We ran PET-OMAD-S in UPET 0.3.1 on 12 point defects in crystals that contain titanium. What came out is the distance to the site's neighbours and change in volume per atom you see in the table.

| crystal | crystal structure | defect | mean distance to neighbours (Å) | change in volume (%) |
|---|---|---|---|---|
| Ba2TiNbO6 | P4/mmm | Sn-doped, cell of 40 atoms | 2.070 | 1.4 |
| ZrTiVN3 | P3m1 | 8.33% C | 2.105 | 0.5 |
| TiTaWC3 | I4mm | Nb-doped, cell of 30 atoms | 2.197 | 0.0 |
| Ti3WC4 | R-3m | Hf-doped, cell of 32 atoms | 2.214 | 1.5 |
| TiAlCu2 | Heusler | Si-doped, cell of 32 atoms | 2.551 | -0.6 |
| TiAlRu2 | Heusler | 12.5% Nb | 2.612 | 1.0 |
| Ti5Ga3 | P6_3/mcm | 8.33% Zn | 2.749 | -0.3 |
| TiTaSiGe | Pmm2 | 12.5% Al | 2.805 | 0.1 |
| HfTiSi2Ge2 | F222 | 25% Sc | 2.841 | 1.6 |
| Ti2SiGe | P2/m | Sb-doped, +1.5% biaxial strain in the (001) plane, cell of 24 atoms | 2.900 | 1.7 |
| Ti5Ga4 | P6_3/mcm | 5% Hf | 2.933 | 1.0 |
| Ti3Ta2Si3 | Ama2 | 12.5% Sc | 3.040 | 0.9 |

The change in volume per atom runs from -0.6 % for Si-doped TiAlCu2 up to 1.7 % for Sb-doped Ti2SiGe. The change in volume per atom doesn't tell you much about the distance to the site's neighbours here. They aren't related in any clear way.